## Calculated values of ionisation energy, electron affinity and band gap for films with (11-20) faces

The table collects the calculated ionisation energy, electron affinity and band gap of 7 films with (11-20) faces, obtained with PBE+D3 as implemented in VASP. The calculations were carried out on structures that had already been relaxed with LDA.

| crystal | crystal structure | film | ionisation energy (eV) | electron affinity (eV) | band gap (eV) |
|---|---|---|---|---|---|
| Ge3C(11-20) | P3m1 | 8.9 Å | 4.58 | 4.32 | 0.3 |
| Hg2TeS(11-20) | R3m | 4.3 Å | 5.12 | 3.81 | 1.3 |
| ZnCdO2(11-20) | R3m | 10.0 Å | 5.56 | 4.85 | 0.7 |
| CdHgSeS(11-20) | R3m | 8.4 Å | 5.54 | 4.46 | 1.1 |
| Li3Sb(11-20) | P6_3/mmc | 11.4 Å | 4.20 | 3.52 | 0.7 |
| MgHgSe2(11-20) | P3m1 | 6.4 Å | 5.69 | 3.94 | 1.8 |
| CsICl2(11-20) | R-3m | 6.0 Å | 5.98 | 3.64 | 2.3 |

Values of the ionisation energy range from 4.20 eV for Li3Sb(11-20) to 5.98 eV for CsICl2(11-20). Crystals with a larger band gap tend to have a higher ionisation energy as well. One deviation is seen for Hg2TeS(11-20) compared with ZnCdO2(11-20): the band gap is larger for Hg2TeS(11-20) (1.3 eV) than for ZnCdO2(11-20) (0.7 eV), whereas the ionisation energy of Hg2TeS(11-20) (5.12 eV) is lower than that of ZnCdO2(11-20) (5.56 eV).